This entry covers 7 crystals that contain titanium. Their densities of states near the Fermi level come from PBE calculations run in FLEUR. Before these calculations, all structures had been relaxed with LDA. The column for the mean atomic mass is taken from the formula rather than from the calculations.

```
crystal	structure	DOS within 0.2 eV of the Fermi level (states/eV per atom)	mean atomic mass (u)
Ti3NbC4	R-3m	0.24	35.6
ZrHf2TiN4	Cm	0.36	69.0
ZrTiSiGe	Pm	0.27	60.0
TiIrO3	R3c	0.91	57.6
Ti2MnCr	Heusler	1.61	50.7
TiCo2	cubic Laves	1.29	55.2
TiTaSiGe	Pm	0.52	82.4
```

Looking at the density of states near the Fermi level, Ti3NbC4 is at the low end of the table with 0.24 states/eV per atom and Ti2MnCr at the high end with 1.61 states/eV per atom. Sorting the crystals by density of states near the Fermi level does not bring any clear order into the mean atomic mass.